**Crystals that contain phosphorus: volume per atom and maximum atomic spin moment**

The following 9 crystals that contain phosphorus were calculated with PBEsol in VASP 6.6.1, and the table reports their volume per atom and maximum atomic spin moment.

```
crystal       structure  volume per atom (Å³)  max. spin moment of an atom (μB)
Pr3BePTe4         P-43m                32.170                              1.99
TmNiP      half-Heusler                16.706                              1.55
GaFe3P            Pm-3m                13.789                              1.84
CrFeAsP            P3m1                13.346                              2.09
Mn3PO7              R3m                11.477                              3.65
Mn2P              P-62m                11.134                              2.54
Fe2P2O7            C2/m                10.880                              3.60
CrCoP              Pnma                10.746                              1.38
VPO4               Cmmm                 8.598                              1.33
```

Of all entries, Mn3PO7 shows the largest maximum atomic spin moment (3.65 μB). At the other end stands VPO4, with 1.33 μB. No clear relation between the volume per atom and the maximum atomic spin moment is apparent in this table.